# Computed band gap, density and mean nearest-neighbour distance for crystals that contain magnesium

The table lists the band gap, density and mean nearest-neighbour distance of 8 crystals that contain magnesium, calculated with PBEsol in VASP.

```
crystal      structure  band gap (eV)  density (g/cm³)  mean nearest-neighbour distance (Å)
MgTiPt2         P4/mmm           0.00             12.6                                2.726
MgZn2Pb3Te6       P3m1           0.38              5.9                                2.833
RbLuMg4Sb4        P2/m           0.21              4.9                                2.902
Mg5HgTeSe5        P3m1           0.54              4.2                                2.598
Mg3Sn         P6_3/mmc           0.00              3.6                                3.129
Mg4Te2SeS         P3m1           1.66              3.4                                2.598
MgF2          P4_2/mnm           6.92              3.2                                1.984
Mg7Cd            P-6m2           0.00              2.7                                3.126
```

As a rule, though not without exception, the crystals with a larger band gap show a smaller mean nearest-neighbour distance. The tendency does not hold for RbLuMg4Sb4 compared with MgTiPt2. Although the band gap of RbLuMg4Sb4 is larger, 0.21 eV as opposed to 0.00 eV, its mean nearest-neighbour distance of 2.902 Å is larger than the 2.726 Å of MgTiPt2.

Band gaps from PBEsol are, as a rule, smaller than the measured ones.